Below are the ionisation energy and minimum direct gap of 7 films with (010) faces. They were calculated with GPAW, using HSE06@PBE. Structural relaxation had been done earlier with PBE, and those structures were used as input.

```
crystal         crystal structure                    film  ionisation energy (eV)  minimum direct gap (eV)
ZrO2(010)                       –  10 Å, O at the surface                     8.2                     5.10
SnSiO4(010)                  Cmmm                   6.5 Å                     8.9                     3.22
GaAlP2(010)                Pmc2_1                  13.4 Å                     5.9                     2.37
AlIn3P4(010)                   Cm                   6.2 Å                     5.8                     1.47
Al3Ga2Sb5(010)                 Cm                   6.6 Å                     5.1                     1.02
Ga2Te3(010)                    Cc                  19.3 Å                     5.3                     1.57
MgZn2O3(010)                 Imm2                   4.9 Å                     7.3                     3.86
```

The highest ionisation energy was found for SnSiO4(010), at 8.9 eV. The lowest ionisation energy belonged to Al3Ga2Sb5(010), at 5.1 eV. A larger minimum direct gap generally went together with a higher ionisation energy. ZrO2(010) was an exception when compared with SnSiO4(010). Its minimum direct gap was larger, 5.10 eV against 3.22 eV, and yet its ionisation energy was lower, 8.2 eV against 8.9 eV. The mean ionisation energy was 8.1 eV for the 3 crystals that contain oxygen, and 5.5 eV for the rest.